# Values of electron affinity, minimum direct gap and ionisation energy calculated for films that contain gallium

Calculations with RPBE+D3, carried out in GPAW, provided the electron affinity, minimum direct gap and ionisation energy of the 8 films that contain gallium given in the table. All calculations were performed on structures previously relaxed with PBE.

```
crystal          crystal structure                     film  electron affinity (eV)  minimum direct gap (eV)  ionisation energy (eV)
AlGaInP3(11-20)               P3m1                    4.0 Å                   3.561                    2.135                    5.67
Ga5Sb2As2P(100)               Imm2                    8.3 Å                   3.749                    1.057                    4.79
Al2GaAs2P(100)                Imm2                    8.0 Å                   4.035                    1.584                    5.32
GaInAsN(11-20)                P3m1                    7.4 Å                   4.153                    0.565                    4.48
AlGa3O6(100)                     –  12 Å, Al at the surface                   4.158                    2.453                    6.61
Ga3InO6(100)                     –  12 Å, In at the surface                   4.473                    2.103                    6.58
Ga2O3(100)                       –  12 Å, Ga at the surface                   4.782                    2.091                    6.87
Al2GaAsP2(010)                Imm2                    5.9 Å                   4.828                    0.647                    5.24
```

Where the minimum direct gap is larger, the ionisation energy is mostly higher too. An exception to this trend is AlGaInP3(11-20): its minimum direct gap is larger than that of Ga2O3(100) (2.135 eV vs 2.091 eV), yet its ionisation energy is lower (5.67 eV vs 6.87 eV).